Each of the 14 films with (110) faces that contain nitrogen in the table has its mean nearest-neighbour distance and electron affinity from a calculation with PBE, run in CP2K.

| crystal | crystal structure | film | mean nearest-neighbour distance (Å) | electron affinity (eV) |
|---|---|---|---|---|
| In2AsN(110) | – | 9 Å, N at the surface | 2.3164 | 4.6 |
| In2PN(110) | – | 8 Å, N at the surface | 2.2846 | 4.5 |
| InN(110) | – | 11 Å, In at the surface | 2.1455 | 4.9 |
| GaIn2N3(110) | – | 11 Å, Ga at the surface | 2.0590 | 5.2 |
| Ge6Sb2N4O3(110) | – | 9 Å, Sb at the surface | 1.9294 | 4.3 |
| Sc2Al5N7(110) | – | 11 Å, Sc at the surface | 1.9095 | 1.7 |
| Ge6As2N4O3(110) | – | 9 Å, As at the surface | 1.8822 | 4.9 |
| Al5Ga2N7(110) | – | 11 Å, Ga at the surface | 1.8780 | 3.6 |
| In2BN3(110) | – | 11 Å, B at the surface | 1.8635 | 6.0 |
| AlN(110) | – | 11 Å, Al at the surface | 1.8595 | 3.0 |
| Ge6P2N4O3(110) | – | 9 Å, P at the surface | 1.8533 | 5.0 |
| Ge2N2O(110) | – | 9 Å, N at the surface | 1.7879 | 5.1 |
| Al5B2N7(110) | – | 11 Å, B at the surface | 1.7456 | 5.4 |
| BN(110) | zinc blende | 6.4 Å | 1.5145 | 4.4 |

In this table, the electron affinity and the mean nearest-neighbour distance show no clear relation. Of all entries, In2BN3(110) shows the largest electron affinity and Sc2Al5N7(110) the smallest electron affinity.